Crystals that contain nickel: densities of states near the Fermi level

We run PBE calculations in VASP on 9 crystals that contain nickel and collect their densities of states near the Fermi level in the table below. The structures we start from come out of an earlier relaxation with PBEsol, not with the method used here. The formula alone fixes the mean atomic mass, so that column needs no calculation.

| crystal | structure | mean atomic mass (u) | DOS within 0.2 eV of the Fermi level (states/eV per atom) |
|---|---|---|---|
| Zr6ZnNi | Pm-3 | 84 | 1.286 |
| Ni3IrRu4 | Fmm2 | 97 | 1.267 |
| CoNiCu2 | Imm2 | 61 | 0.985 |
| Fe4CoNi | Pm | 57 | 0.884 |
| MnNi2Sn | Heusler | 73 | 0.656 |
| NiRuSi4 | P4/mmm | 45 | 0.354 |
| Ni3PtSi4 | Pm | 60 | 0.278 |
| Ni2Pd4Si3 | Amm2 | 70 | 0.229 |
| Al2NiB6 | C2/m | 20 | 0.223 |

If we compare any two crystals, the one with the higher mean atomic mass most often has the higher density of states near the Fermi level as well. Compare Ni2Pd4Si3 with Fe4CoNi. With 70 u against 57 u, Ni2Pd4Si3 has the higher mean atomic mass, yet its density of states near the Fermi level of 0.229 states/eV per atom comes out lower than the 0.884 states/eV per atom we find for Fe4CoNi. Zr6ZnNi has the highest density of states near the Fermi level in the table, 1.286 states/eV per atom, and Al2NiB6 has the lowest, 0.223 states/eV per atom. With 61 u for CoNiCu2 and 60 u for Ni3PtSi4, the mean atomic mass barely differs, yet we get 0.985 states/eV per atom and 0.278 states/eV per atom for the density of states near the Fermi level.